## Band gaps of crystals that contain oxygen

Calculated band gaps are given for 11 crystals that contain oxygen. The calculations were done with LDA in GPAW with local orbitals. The crystal structures were relaxed beforehand with r2SCAN+rVV10. This is a different method. Unlike the other columns, the mean atomic mass is taken from the formula. No calculation is needed for it.

| crystal | structure | band gap (eV) | mean atomic mass (u) |
|---|---|---|---|
| MgCdCu2O4 | P4mm | 0.000 | 40.98 |
| CdPbO2 | P4/nmm | 1.105 | 87.90 |
| WMoO6 | Pm | 1.301 | 46.97 |
| CdGeO2 | P4/nmm | 1.127 | 54.26 |
| MgCdO2 | P4/nmm | 0.000 | 42.18 |
| CuO | P4/nmm | 0.000 | 39.77 |
| CdSnO2 | P4/nmm | 0.844 | 65.78 |
| B2O3 | R-3c | 4.253 | 13.92 |
| Re2Cl5O4 | P1 | 0.354 | 55.79 |
| CuO | Cmce | 0.000 | 39.77 |
| CdCuO2 | P4/nmm | 0.000 | 51.99 |

No steady rise or fall in band gap is found down the group: CdGeO2 1.127 eV, CdSnO2 0.844 eV, CdPbO2 1.105 eV. Only one element is changed. The mean atomic mass and the band gap are not related in any clear way here. Averaged over the 4 crystals that contain copper, the band gap is 0.000 eV. Averaged over the others, it is 1.283 eV.